Calculated lattice parameter a and density of crystals of space group P3m1 that contain nitrogen

For 10 crystals of space group P3m1 that contain nitrogen, we calculated the lattice parameter a and density with PBE+D3(BJ), using Quantum ESPRESSO 7.5, and the results are collected in the table below. The mean atomic mass listed here is fixed by the formula and is therefore not an outcome of the calculations.

| crystal | mean atomic mass (u) | a (Å) | density (g/cm³) |
|---|---|---|---|
| SiPbN2 | 65.82 | 3.123 | 7.27 |
| InPN2 | 43.45 | 2.992 | 5.18 |
| In2B4AsN5 | 34.82 | 2.634 | 5.02 |
| AlB3SbN3 | 27.90 | 2.691 | 4.83 |
| B5Sb3N8 | 33.21 | 2.752 | 4.67 |
| Ga2B4AsN5 | 27.30 | 2.583 | 4.21 |
| AlGa2B3N6 | 23.57 | 2.636 | 3.93 |
| Al2B2AsN3 | 24.07 | 2.753 | 3.93 |
| Al2B4AsN5 | 20.18 | 2.591 | 3.15 |
| Al2B4PN5 | 16.52 | 2.566 | 2.66 |

Of all the entries, SiPbN2 reaches the largest lattice parameter a, 3.123 Å, whereas Al2B4PN5 shows the smallest, 2.566 Å. Crystals with a larger lattice parameter a tend to have a higher mean atomic mass as well. Compare Al2B2AsN3 with In2B4AsN5. The lattice parameter a is larger for Al2B2AsN3 (2.753 Å against 2.634 Å), but the mean atomic mass of Al2B2AsN3 is lower (24.07 u against 34.82 u). Going down the group in the series Al2B4AsN5 2.591 Å, Ga2B4AsN5 2.583 Å, In2B4AsN5 2.634 Å, the lattice parameter a rises at some steps and falls at others.